Tabulated band gap, effective electron mass and formation energy of crystals of 5 elements

Listed below are 11 crystals of 5 elements together with their band gap, effective electron mass and formation energy. These values were obtained from PBEsol calculations in VASP 6.6.1.

<table>
<tr><th>crystal</th><th>band gap (eV)</th><th>electron mass (mₑ)</th><th>formation energy (eV/atom)</th></tr>
<tr><td>Zn4Be2Te2Se3S (Cm)</td><td>1.0</td><td>0.167</td><td>−0.5463</td></tr>
<tr><td>Rb2InAgBrCl5 (I4mm)</td><td>0.6</td><td>0.240</td><td>−1.3661</td></tr>
<tr><td>CsSnIBrCl (Pmm2)</td><td>0.5</td><td>0.269</td><td>−1.2885</td></tr>
<tr><td>In4Si2GeSnO14 (Cm)</td><td>2.2</td><td>0.285</td><td>−1.9849</td></tr>
<tr><td>Mg2Zn2SiGeO8 (Cm)</td><td>2.1</td><td>0.327</td><td>−2.0968</td></tr>
<tr><td>Y2Sc2GaIn2N7 (Imm2)</td><td>1.2</td><td>0.376</td><td>−1.0413</td></tr>
<tr><td>Ba2Sr2Zr3HfO12 (P4mm)</td><td>3.3</td><td>0.478</td><td>−3.4051</td></tr>
<tr><td>CsK3P2O6F2 (Pmn2_1)</td><td>4.4</td><td>0.506</td><td>−2.4561</td></tr>
<tr><td>BaSrHfTiO6 (P4_2/mmc)</td><td>2.4</td><td>0.605</td><td>−3.3497</td></tr>
<tr><td>LaLuTaAsO8 (Cm)</td><td>2.5</td><td>0.985</td><td>−2.7635</td></tr>
<tr><td>Zr3Hf3SN6O2 (Cm)</td><td>1.2</td><td>1.273</td><td>−2.0565</td></tr>
</table>

The formation energy tends to decrease as the band gap increases. Crystals whose band gap is larger mostly show a lower formation energy. One exception is Zn4Be2Te2Se3S, compared with CsSnIBrCl. Although the band gap of Zn4Be2Te2Se3S is larger (1.0 eV against 0.5 eV), its formation energy (−0.5463 eV/atom) is higher than that of CsSnIBrCl (−1.2885 eV/atom). The 7 crystals that contain oxygen have a mean band gap of 2.6 eV, compared with 0.8 eV for the remaining crystals. The band gap ranges from 0.5 eV for CsSnIBrCl to 4.4 eV for CsK3P2O6F2.